The table gives maximum shift of a host atom and outward shift of the neighbours for 16 selenium vacancies in crystals that contain selenium, calculated with PET-OMAD-S in UPET 0.3.1.

| crystal | crystal structure | defect | max. shift of a host atom (Å) | mean outward shift of neighbours (Å) |
|---|---|---|---|---|
| NbSe2 | – | Se vacancy, sheet, cell of 35 atoms | 0.435 | 0.200 |
| Bi7AsSe4 | P3m1 | Se vacancy (site 1 of 4), cell of 35 atoms | 0.134 | 0.043 |
| CdPbSeS | R3m | Se vacancy, cell of 27 atoms | 0.337 | −0.081 |
| SnPb6Se7 | I4/mmm | Se vacancy (site 2 of 4), cell of 27 atoms | 0.477 | −0.043 |
| Cd4SeS3 | P-43m | Se vacancy, cell of 31 atoms | 0.622 | −0.385 |
| ScBiTeSeS | – | Se vacancy (next to 2 Bi and 1 Sc), sheet, cell of 19 atoms | 0.354 | −0.020 |
| PtSe2 | – | Se vacancy, sheet, cell of 35 atoms | 0.095 | −0.021 |
| Zn3Cd3Se5S | P3m1 | Se vacancy (site 4 of 5), cell of 35 atoms | 0.751 | −0.573 |
| Zn6Se5S | P3m1 | Se vacancy (site 2 of 5), cell of 35 atoms | 0.706 | −0.429 |
| SnPbSe2 | Cm | Se vacancy (site 4 of 6), cell of 23 atoms | 0.261 | −0.114 |
| Nb2Se3 | P2_1/m | Se vacancy (3-fold site), cell of 29 atoms | 0.105 | −0.059 |
| As4Se3S3 | – | Se vacancy (site 3 of 3), sheet, cell of 29 atoms | 0.489 | −0.129 |
| Pb4TeSeS2 | C2/m | Se vacancy, cell of 31 atoms | 0.257 | −0.032 |
| Li2Se | antifluorite | Se vacancy, cell of 47 atoms | 0.036 | 0.036 |
| CdSe | rock salt | Se vacancy, cell of 31 atoms | 0.103 | 0.103 |
| LiAsSe2 | C2/m | Se vacancy (6-fold site), cell of 31 atoms | 0.448 | −0.056 |

The Se vacancy in NbSe2 has the largest outward shift of the neighbours in the table, at 0.200 Å, and the Se vacancy in Zn3Cd3Se5S the smallest, at −0.573 Å. As a rule, though with exceptions, a crystal with a larger outward shift of the neighbours here has a smaller maximum shift of a host atom. The Se vacancy in NbSe2 goes against this. Its outward shift of the neighbours is larger than that of the Se vacancy in Nb2Se3 (0.200 Å against −0.059 Å), yet its maximum shift of a host atom is larger (0.435 Å against 0.105 Å). Taking the 7 crystals that contain sulfur, the outward shift of the neighbours averages −0.236 Å, against 0.010 Å for the remainder.